## Calculated mean nearest-neighbour distance and band gap for crystals of space group Pm that contain arsenic

For 12 crystals of space group Pm that contain arsenic I calculated the mean nearest-neighbour distance and band gap with LDA, using GPAW, and collected the results in the table below.

```
crystal,mean nearest-neighbour distance (Å),band gap (eV)
Al3GaAs2P2,2.375,1.399
Al3GaAs3P,2.398,1.140
AlGa3As2P2,2.373,0.981
Ga4As2BrCl,2.431,0.853
Ga3AlAs4,2.435,0.643
Al5Ga2In3As10,2.456,0.611
Al3Ga2In3As8,2.470,0.586
AlGa4In3As8,2.472,0.201
In4SbAs2P,2.589,0.000
Al3SbAs3P,2.439,0.000
GaIn7As8,2.561,0.000
AlGaIn2SbAs3,2.519,0.000
```

The largest mean nearest-neighbour distance in the table belongs to In4SbAs2P (2.589 Å). The smallest belongs to AlGa3As2P2 (2.373 Å). As a rough rule, crystals with a larger band gap here tend to have a smaller mean nearest-neighbour distance, though not in every case. For AlGa4In3As8 and Al3SbAs3P, the band gap is 0.201 eV and 0.000 eV, and the mean nearest-neighbour distance is 2.472 Å and 2.439 Å. Here the crystal with the larger band gap has the larger mean nearest-neighbour distance, against the tendency.